This table contains 10 crystals that contain yttrium together with their mean nearest-neighbour distance, formation energy and density, each calculated with PET-OMat-S as implemented in UPET 0.3.1.

```
crystal           structure  mean nearest-neighbour distance (Å)  formation energy (eV/atom)  density (g/cm³)
Y3Mg4Sc               Im-3m                               3.2492                     -0.0785             3.21
Y2AlGaN4                 Cm                               2.0059                     -1.0788             4.63
Y4AlInN6               P3m1                               2.1641                     -1.2019             4.83
YSc4GaN6                 Cm                               2.2005                     -1.5448             4.91
Y2Mg3Cd5               Amm2                               2.8586                     -0.0770             5.43
YTiGe                P4/nmm                               2.8261                     -0.7231             5.50
Y2Ga3InN6              P31m                               2.0341                     -0.6384             5.51
YFeTe3     cubic perovskite                               2.7941                     -0.1439             6.37
YScSb4                 Amm2                               3.1204                     -0.5898             6.60
HoY3N4                Pm-3m                               2.4484                     -1.7933             6.90
```

HoY3N4 has the highest density of all entries, 6.90 g/cm³, while Y3Mg4Sc has the lowest density, 3.21 g/cm³. Within this table, the formation energy cannot be inferred from the density. The two show no clear trend.